## Young's modulus and Debye temperature across crystals that contain tantalum

For 12 crystals that contain tantalum I calculated the Young's modulus and Debye temperature with MACE-MPA-0, using MACE. The results are in the table below.

```
crystal     structure  Young's modulus (GPa)  elastic Debye temperature (K)
Ba2TaBiO6        C2/m                 109.64                         301.67
La2TaNbO8          P2                 144.18                         395.16
TaNbW            Amm2                 171.31                         268.04
Ta2Nb2AsP3         Cm                 297.22                         467.75
Ta2Al3Ni         R-3m                 282.78                         467.55
Ta3Nb5N8        P-6m2                 457.49                         607.70
ScTaGa2Ag2     Pmc2_1                 105.93                         267.06
Ta2MoN3           R32                 382.86                         504.04
TaNb7P8          Fmm2                 287.32                         527.62
TaCo2Cu          P3m1                 116.23                         274.48
TaNb2N5        Cmc2_1                 171.69                         429.86
TaNbW4           Cmmm                 307.78                         342.87
```

Where the Young's modulus is higher, the Debye temperature is usually higher too. One case against the trend: for TaNbW4 the Young's modulus is 307.78 GPa and the Debye temperature is 342.87 K, for Ta2Al3Ni the Young's modulus is 282.78 GPa and the Debye temperature is 467.55 K. The higher Young's modulus here comes with the lower Debye temperature. A further case is TaNbW compared with Ba2TaBiO6. Its Young's modulus is higher (171.31 GPa versus 109.64 GPa), and still the Debye temperature comes out lower for TaNbW, at 268.04 K against 301.67 K for Ba2TaBiO6. The highest Debye temperature in the table belongs to Ta3Nb5N8 (607.70 K), the lowest to ScTaGa2Ag2 (267.06 K).